Calculated maximum gap near the Fermi level and maximum atomic spin moment of point defects in crystals that contain chlorine

We begin with a table of 6 point defects in crystals that contain chlorine and their maximum gap near the Fermi level and maximum atomic spin moment. The values come from calculations with HSEsol, carried out in VASP 6.6.1. Before these calculations, the structures had been relaxed with another method, PBEsol.

<table>
<tr><th>crystal</th><th>crystal structure</th><th>defect</th><th>max. gap near the Fermi level (eV)</th><th>max. spin moment of an atom (μB)</th></tr>
<tr><td>Cs2MnCl4</td><td>I4/mmm</td><td>O interstitial, cell of 29 atoms</td><td>4.037</td><td>4.504</td></tr>
<tr><td>Cs4IClF2</td><td>P4/m</td><td>Se-doped, cell of 32 atoms</td><td>2.838</td><td>0.512</td></tr>
<tr><td>K2PdCl4</td><td>P4/mmm</td><td>K vacancy, +0.75% biaxial strain in the (001) plane, cell of 27 atoms</td><td>2.652</td><td>0.124</td></tr>
<tr><td>TiAsCl</td><td>–</td><td>Cl vacancy, sheet, cell of 35 atoms</td><td>0.694</td><td>0.077</td></tr>
<tr><td>CdCl2</td><td>–</td><td>Cl vacancy, sheet, cell of 35 atoms</td><td>3.307</td><td>0.071</td></tr>
<tr><td>Li6MgCl8</td><td>Fm-3m</td><td>Cl vacancy (5-fold site), cell of 29 atoms</td><td>4.124</td><td>0.061</td></tr>
</table>

No clear connection between the maximum atomic spin moment and the maximum gap near the Fermi level can be seen among the crystals listed. The maximum gap near the Fermi level ranges from 0.694 eV for the Cl vacancy in TiAsCl to 4.124 eV for the Cl vacancy in Li6MgCl8.